We ran RPBE calculations in SIESTA for 16 crystals that contain yttrium. The table shows the resulting band gaps. The structures were relaxed beforehand with PBEsol. Mean atomic masses come from the formulas, not from the calculations.

```
crystal	structure	mean atomic mass (u)	band gap (eV)
Lu3YS3O3	Pm	75.8	2.23
YRu3Si2	P6/mmm	74.7	0.00
Y2V2AlSb	Amm2	71.4	0.00
LuY3S3O3	Pm	58.6	2.11
Y4S3O3	Pm	50.0	2.30
Y6AlInN8	C2/m	49.2	0.72
Y2TaNbO8	P2	48.3	3.55
YGaN2	P3m1	46.7	1.09
Y6ScAlN8	C2/m	44.8	0.22
YSc3In2N6	Pmm2	44.8	1.14
YCrO3	Pnma	37.8	1.20
YSc3AlInN6	Pmm2	37.5	0.82
YSc2N3	I4/mmm	36.8	0.00
YAlN2	P3m1	36.0	1.90
YAl2GaN4	P-42m	33.6	2.02
YSc5N6	C2/m	33.1	0.00
```

Sorted by mean atomic mass, the crystals show no clear pattern in band gap. Y4S3O3 and Y6AlInN8 match closely in mean atomic mass, at 50.0 u and 49.2 u. In band gap they differ clearly, at 2.30 eV and 0.72 eV. For the 5 crystals that contain oxygen, the band gap averages 2.28 eV. The remaining crystals average 0.72 eV.